# A table of crystals of space group P-6m2 that contain carbon with their shear modulus, transverse speed of sound, density of states near the Fermi level and elastic constant C33

The table below lists the shear modulus, transverse speed of sound, density of states near the Fermi level and elastic constant C33 of 7 crystals of space group P-6m2 that contain carbon, as calculated with PBEsol in VASP.

| crystal | shear modulus (GPa) | transverse speed of sound (km/s) | DOS within 0.2 eV of the Fermi level (states/eV per atom) | C33 (GPa) |
|---|---|---|---|---|
| NbAlMoC | 127.5 | 4.3 | 0.4 | 323 |
| Ta4NbC5 | 137.4 | 3.3 | 0.8 | 764 |
| ZrMoC2 | 147.3 | 4.3 | 0.2 | 590 |
| ZrHfC2 | 150.6 | 3.9 | 0.1 | 352 |
| Ta2W3CN4 | 180.8 | 3.4 | 0.4 | 750 |
| TaMoC2 | 190.6 | 4.0 | 0.5 | 828 |
| W3Mo2C5 | 285.4 | 4.7 | 0.2 | 953 |

Of the crystals in the table, W3Mo2C5 has the highest elastic constant C33, at 953 GPa, and NbAlMoC the lowest, at 323 GPa. On the whole, crystals with a higher elastic constant C33 also have a higher shear modulus. The tendency does not hold in every case. Compare Ta4NbC5 and ZrHfC2: the former has the higher elastic constant C33 (764 GPa against 352 GPa), but its shear modulus is lower (137.4 GPa against 150.6 GPa). Averaged over the 3 crystals that contain tantalum, the elastic constant C33 is 781 GPa. For the remaining crystals the mean is 554 GPa.